We calculate the formation energy and volume per atom of 6 crystals of space group P2_1 that contain tin with PBE in GPAW, and the following table reports the results. The calculations do not produce the mean atomic mass. We obtain it from the formula.

| crystal | formation energy (eV/atom) | mean atomic mass (u) | volume per atom (Å³) |
|---|---|---|---|
| Si3Ge3Sn2 | 0.087 | 67.4 | 25.22 |
| GeSnO4 | −1.449 | 42.6 | 16.82 |
| SnPbF4 | −2.286 | 67.0 | 19.31 |
| CaSnF4 | −3.022 | 39.1 | 17.96 |
| SrSnF4 | −3.035 | 47.1 | 16.58 |
| BaSnF4 | −3.055 | 55.3 | 19.75 |

- Among these crystals, Si3Ge3Sn2 has the largest volume per atom, 25.22 Å³, and SrSnF4 the smallest, 16.58 Å³.
- As a rule, though not without exception, the crystals with the higher mean atomic mass also show the larger volume per atom.
- Compare SrSnF4 with CaSnF4. The mean atomic mass of SrSnF4 is higher (47.1 u against 39.1 u), while its volume per atom is smaller (16.58 Å³ against 17.96 Å³).
- A near match in mean atomic mass between Si3Ge3Sn2 (67.4 u) and SnPbF4 (67.0 u) does not carry over to the volume per atom, which is 25.22 Å³ for the one and 19.31 Å³ for the other.